Calculated with SevenNet-0 in SevenNet 0.13.0, the lattice parameter a and formation energy of 10 crystals of space group I4/mmm that contain bismuth are summarized in the following table.

```
crystal   a (Å)  formation energy (eV/atom)
Sr2Bi      5.13                     −0.7877
Sr4Bi2O    5.06                     −1.4883
NaYBi      4.88                     −0.4903
La2Bi      4.71                     −0.7602
InAu3Bi2   4.19                     −0.0281
La2BiO2    4.09                     −2.7230
Ce2BiO2    4.03                     −2.6320
Y2BiO2     3.92                     −2.7086
Bi2SO2     3.86                     −0.9947
SrFe2Bi2   3.73                     −0.0428
```

Of all entries, Sr2Bi has the largest lattice parameter a (5.13 Å) and SrFe2Bi2 the smallest (3.73 Å). No clear relation between lattice parameter a and formation energy is apparent in this table.